# Calculated maximum zone-centre phonon frequency without LO shift, formation energy and minimum optical phonon frequency across crystals of space group I-4m2

The table below lists maximum zone-centre phonon frequency without LO shift, formation energy and minimum optical phonon frequency for 18 crystals of space group I-4m2, all calculated with SevenNet-0 in SevenNet.

```json
[
  {"crystal": "YGeSbTe4", "max. phonon at Γ, no LO shift (cm⁻¹)": 147.58, "formation energy (eV/atom)": -0.4860, "min. optical phonon at Γ (cm⁻¹)": -78},
  {"crystal": "ScGeSbTe2Se2", "max. phonon at Γ, no LO shift (cm⁻¹)": 168.59, "formation energy (eV/atom)": -0.5396, "min. optical phonon at Γ (cm⁻¹)": -72},
  {"crystal": "Ba2MnReSb4", "max. phonon at Γ, no LO shift (cm⁻¹)": 173.54, "formation energy (eV/atom)": -0.3725, "min. optical phonon at Γ (cm⁻¹)": -37},
  {"crystal": "CoNiCu2", "max. phonon at Γ, no LO shift (cm⁻¹)": 231.87, "formation energy (eV/atom)": 0.1027, "min. optical phonon at Γ (cm⁻¹)": 142},
  {"crystal": "TiAl2Ir", "max. phonon at Γ, no LO shift (cm⁻¹)": 292.75, "formation energy (eV/atom)": -0.7671, "min. optical phonon at Γ (cm⁻¹)": 112},
  {"crystal": "Al2Ga3Sb2As3", "max. phonon at Γ, no LO shift (cm⁻¹)": 313.87, "formation energy (eV/atom)": -0.2869, "min. optical phonon at Γ (cm⁻¹)": 45},
  {"crystal": "Si4Ge5Sn", "max. phonon at Γ, no LO shift (cm⁻¹)": 337.87, "formation energy (eV/atom)": 0.0139, "min. optical phonon at Γ (cm⁻¹)": 47},
  {"crystal": "ErMnCoSi2", "max. phonon at Γ, no LO shift (cm⁻¹)": 360.77, "formation energy (eV/atom)": -0.7411, "min. optical phonon at Γ (cm⁻¹)": 121},
  {"crystal": "LaMnCoSi2", "max. phonon at Γ, no LO shift (cm⁻¹)": 367.85, "formation energy (eV/atom)": -0.6554, "min. optical phonon at Γ (cm⁻¹)": 108},
  {"crystal": "LuMnCoSi2", "max. phonon at Γ, no LO shift (cm⁻¹)": 373.75, "formation energy (eV/atom)": -0.7319, "min. optical phonon at Γ (cm⁻¹)": 127},
  {"crystal": "Li2PdPbO4", "max. phonon at Γ, no LO shift (cm⁻¹)": 377.86, "formation energy (eV/atom)": -1.1432, "min. optical phonon at Γ (cm⁻¹)": -47},
  {"crystal": "Zn4CdO5", "max. phonon at Γ, no LO shift (cm⁻¹)": 502.30, "formation energy (eV/atom)": -1.3659, "min. optical phonon at Γ (cm⁻¹)": 62},
  {"crystal": "HfSiO4", "max. phonon at Γ, no LO shift (cm⁻¹)": 757.45, "formation energy (eV/atom)": -2.9145, "min. optical phonon at Γ (cm⁻¹)": -131},
  {"crystal": "La3Ge2N3O4", "max. phonon at Γ, no LO shift (cm⁻¹)": 777.89, "formation energy (eV/atom)": -1.8397, "min. optical phonon at Γ (cm⁻¹)": -102},
  {"crystal": "Sc3Ti2N3O4", "max. phonon at Γ, no LO shift (cm⁻¹)": 881.78, "formation energy (eV/atom)": -2.2383, "min. optical phonon at Γ (cm⁻¹)": -248},
  {"crystal": "Sc3Si2N3O4", "max. phonon at Γ, no LO shift (cm⁻¹)": 964.63, "formation energy (eV/atom)": -2.1008, "min. optical phonon at Γ (cm⁻¹)": -175},
  {"crystal": "CsKNClO8", "max. phonon at Γ, no LO shift (cm⁻¹)": 988.00, "formation energy (eV/atom)": -0.5059, "min. optical phonon at Γ (cm⁻¹)": 12},
  {"crystal": "YTaSi2O8", "max. phonon at Γ, no LO shift (cm⁻¹)": 1017.23, "formation energy (eV/atom)": -2.9597, "min. optical phonon at Γ (cm⁻¹)": 127}
]
```

The formation energy and the maximum zone-centre phonon frequency without LO shift tend to move in opposite directions: where the formation energy is higher, the maximum zone-centre phonon frequency without LO shift is mostly lower. The tendency does not hold for CsKNClO8 and Li2PdPbO4. The formation energy is −0.5059 eV/atom for CsKNClO8 and −1.1432 eV/atom for Li2PdPbO4, while the maximum zone-centre phonon frequency without LO shift is 988.00 cm⁻¹ and 377.86 cm⁻¹ respectively, so the maximum zone-centre phonon frequency without LO shift of CsKNClO8 is higher. Keep in mind that the table lists imaginary frequencies as negative numbers. If one shows up, the structure is not stable as it stands.